### Log entry: mean nearest-neighbour distance and effective electron mass of crystals of space group Pmm2

For 8 crystals of space group Pmm2 we now have mean nearest-neighbour distance and effective electron mass, calculated at the PBEsol level in CP2K. They are all in the table.

```
crystal       mean nearest-neighbour distance (Å)  electron mass (mₑ)
Al2In2SbAsP2                               2.5041                0.08
Al5GaAs6                                   2.4761                0.10
ScInN2                                     2.2544                0.23
CsSnIBrCl                                  3.0849                0.33
Sr2TiSnO6                                  2.1018                0.37
ZrHf2SnO8                                  2.0512                0.43
BaZr2PbO6                                  2.2012                0.63
Sr2ZrTiO6                                  2.0890                0.77
```

In most cases the crystal with the larger mean nearest-neighbour distance has the smaller effective electron mass. Compare CsSnIBrCl with Al5GaAs6: mean nearest-neighbour distance is 3.0849 Å and 2.4761 Å, effective electron mass is 0.33 mₑ and 0.10 mₑ. So CsSnIBrCl has the larger mean nearest-neighbour distance but the larger effective electron mass. ZrHf2SnO8 and Sr2ZrTiO6 have nearly the same mean nearest-neighbour distance (2.0512 Å and 2.0890 Å) but clearly different effective electron masses: 0.43 mₑ and 0.77 mₑ. Of all crystals in the table, CsSnIBrCl has the largest mean nearest-neighbour distance (3.0849 Å) and ZrHf2SnO8 the smallest mean nearest-neighbour distance (2.0512 Å). Calculations of this kind don't show whether all of these crystals can be made, and some exist only on paper.